### Survey of minimum direct gaps in crystals of space group Cm

Using GPAW with PBE, we computed the minimum direct gaps for a set of 10 crystals of space group Cm, listed in the table that follows. We took structures that had already been relaxed with PBEsol. The mean atomic mass listed for each crystal is fixed by its formula and is not an outcome of the calculations.

```
crystal       mean atomic mass (u)  minimum direct gap (eV)
Lu2AlGaO6                     54.3                    3.352
MgZnSe2                       61.9                    1.885
Al2GaInN4                     36.8                    1.764
AlGa4InN6                     42.1                    1.500
AlGa4InP6                     50.5                    1.361
Al3Ga2Sb2As3                  68.9                    0.997
MgZnCdO3                      41.7                    0.900
YSc2GaN4                      38.1                    0.739
AlGa4InAs6                    72.5                    0.474
Na3AuH4O4                     27.8                    0.203
```

At the top of the range, the minimum direct gap of Lu2AlGaO6 is largest, at 3.352 eV. At the bottom sits Na3AuH4O4, with 0.203 eV. We see no clear connection between the minimum direct gap and the mean atomic mass across these crystals. In the series AlGa4InN6 1.500 eV, AlGa4InP6 1.361 eV, AlGa4InAs6 0.474 eV, only one element changes, moving down its group, and the minimum direct gap falls at every step.